This table contains calculated values of the mean nearest-neighbour distance and longitudinal speed of sound for 8 crystals of space group P1. The calculations were made with SevenNet-0 in SevenNet 0.13.0.

```
crystal	mean nearest-neighbour distance (Å)	longitudinal speed of sound (km/s)
Ti2TaVO8	1.93	7.09
Ge3Se4O2	2.07	3.11
Ga3In3As5P	2.51	3.98
Ge3Se5O	2.21	3.07
KNaGa2O4	2.14	6.20
SiGe3N4O2	1.74	6.36
Al10GaInP6N6	2.07	6.62
Li2Al2Si3GeO12	1.71	7.85
```

Crystals with a larger mean nearest-neighbour distance tend to have a lower longitudinal speed of sound. This does not hold for KNaGa2O4 and Ge3Se4O2. The mean nearest-neighbour distance of KNaGa2O4 is larger, 2.14 Å against 2.07 Å, while its longitudinal speed of sound is higher, 6.20 km/s against 3.11 km/s. Among the crystals listed, the longitudinal speed of sound is highest for Li2Al2Si3GeO12 at 7.85 km/s and lowest for Ge3Se5O at 3.07 km/s.

No statement on whether these crystals can be made is implied by the calculations. Some of them have not been made and exist only on paper.